**Sheets that contain indium: calculated interlayer binding energy, mean nearest-neighbour distance and layer spacing**

Calculated values only: interlayer binding energy, mean nearest-neighbour distance and layer spacing of 9 sheets that contain indium, obtained with UPET at the PET-OMat-S+D3(BJ) level.

<table>
<tr><th>crystal</th><th>form</th><th>binding energy of the two layers (J/m²)</th><th>mean nearest-neighbour distance (Å)</th><th>layer spacing (Å)</th></tr>
<tr><td>InS</td><td>turned 180°, S over S</td><td>0.17</td><td>2.5357</td><td>8.7795</td></tr>
<tr><td>AlInO3</td><td>parallel, O over O</td><td>0.22</td><td>1.9824</td><td>8.0088</td></tr>
<tr><td>GaInS2</td><td>parallel, S over a deeper S</td><td>0.28</td><td>2.4479</td><td>7.8540</td></tr>
<tr><td>In2SeS</td><td>turned 180°, Se over a hollow</td><td>0.29</td><td>2.6012</td><td>8.1239</td></tr>
<tr><td>GaInSeS</td><td>parallel, Se over a hollow</td><td>0.30</td><td>2.5109</td><td>8.0061</td></tr>
<tr><td>InSe</td><td>turned 180°, Se over a hollow</td><td>0.31</td><td>2.6651</td><td>8.2322</td></tr>
<tr><td>GaInTeS</td><td>parallel, S over Ga</td><td>0.31</td><td>2.6041</td><td>8.1003</td></tr>
<tr><td>InTe</td><td>turned 180°, Te over a hollow</td><td>0.31</td><td>2.8233</td><td>8.5821</td></tr>
<tr><td>InSbTeSe2</td><td>parallel, Te over a deeper Se</td><td>0.39</td><td>2.8468</td><td>9.4825</td></tr>
</table>

Crystals with a larger layer spacing mostly have a larger mean nearest-neighbour distance as well, though not in every case. InS and InSe go against this: InS has the larger layer spacing (8.7795 Å against 8.2322 Å), yet its mean nearest-neighbour distance is smaller, 2.5357 Å against 2.6651 Å. With layer spacings of 8.0088 Å and 8.0061 Å, AlInO3 and GaInSeS are close, but their mean nearest-neighbour distances of 1.9824 Å and 2.5109 Å are not. Averaged over the 3 crystals that contain tellurium, the layer spacing is 8.7216 Å, against 8.1674 Å for the rest.